Here we compare formation energy, density and lattice parameter a for 15 crystals of space group P3m1 that contain sulfur. The values come from calculations with PBE+D3(BJ), run in VASP 6.6.1.

```json
[
  {"crystal": "Nb2W2SeS7", "formation energy (eV/atom)": -0.993, "density (g/cm³)": 6.48, "a (Å)": 3.24},
  {"crystal": "PtReSe2S2", "formation energy (eV/atom)": -0.064, "density (g/cm³)": 9.00, "a (Å)": 3.29},
  {"crystal": "ReMoTe3S", "formation energy (eV/atom)": -0.176, "density (g/cm³)": 8.91, "a (Å)": 3.36},
  {"crystal": "Ti3Se4S2", "formation energy (eV/atom)": -1.219, "density (g/cm³)": 4.90, "a (Å)": 3.44},
  {"crystal": "CdSiS3", "formation energy (eV/atom)": -0.374, "density (g/cm³)": 4.13, "a (Å)": 3.46},
  {"crystal": "Ge3Se4S2", "formation energy (eV/atom)": -0.200, "density (g/cm³)": 5.18, "a (Å)": 3.53},
  {"crystal": "Zr3TiSe4S4", "formation energy (eV/atom)": -1.424, "density (g/cm³)": 4.77, "a (Å)": 3.63},
  {"crystal": "TiSn2Se3S3", "formation energy (eV/atom)": -0.678, "density (g/cm³)": 5.04, "a (Å)": 3.66},
  {"crystal": "Sn4TeS7", "formation energy (eV/atom)": -0.449, "density (g/cm³)": 4.86, "a (Å)": 3.71},
  {"crystal": "GeSn4Se5S5", "formation energy (eV/atom)": -0.380, "density (g/cm³)": 5.24, "a (Å)": 3.71},
  {"crystal": "ZrSnTe2S2", "formation energy (eV/atom)": -0.750, "density (g/cm³)": 5.64, "a (Å)": 3.81},
  {"crystal": "Pt3Te2Se3S", "formation energy (eV/atom)": -0.352, "density (g/cm³)": 9.85, "a (Å)": 3.84},
  {"crystal": "Sn2Te2SeS", "formation energy (eV/atom)": -0.230, "density (g/cm³)": 6.19, "a (Å)": 3.91},
  {"crystal": "Pt2Te3S", "formation energy (eV/atom)": -0.370, "density (g/cm³)": 10.08, "a (Å)": 3.95},
  {"crystal": "AlIn7Te2Se3S3", "formation energy (eV/atom)": -0.454, "density (g/cm³)": 5.13, "a (Å)": 4.01}
]
```

Compare the two ends. AlIn7Te2Se3S3 shows the largest lattice parameter a, 4.01 Å. Nb2W2SeS7 shows the smallest lattice parameter a, 3.24 Å. Knowing the lattice parameter a of a crystal here does not help predict its density.